# Elastic constant C11 and minimum direct gap for crystals that contain selenium

I ran revPBE+D3(BJ) calculations in SIESTA 5.4.2 for 9 crystals that contain selenium, and the table gives the resulting elastic constant C11 and minimum direct gap.

| crystal | C11 (GPa) | minimum direct gap (eV) |
|---|---|---|
| Mg3Se2S (I-4m2) | 77 | 3.0 |
| Cd3Se2S (I-4m2) | 75 | 1.0 |
| Ga2SeS (P-3m1) | 94 | 1.2 |
| SrMgTeSe (R3m) | 84 | 2.2 |
| ZnCd2Te2Se (P3m1) | 70 | 0.7 |
| Zn3Se2S (I-4m2) | 109 | 1.8 |
| In2SeS (P-3m1) | 67 | 0.6 |
| CaMgTeSe (R3m) | 94 | 2.3 |
| CdSe (wurtzite) | 66 | 0.9 |

The elastic constant C11 and the minimum direct gap broadly rise together. Crystals with a higher elastic constant C11 mostly also have a larger minimum direct gap. This does not hold for Zn3Se2S and Mg3Se2S. Although the elastic constant C11 of Zn3Se2S is higher (109 GPa compared with 77 GPa), its minimum direct gap is smaller (1.8 eV compared with 3.0 eV). A mean elastic constant C11 of 70 GPa is found for the 3 crystals that contain cadmium, compared with 88 GPa for the remainder.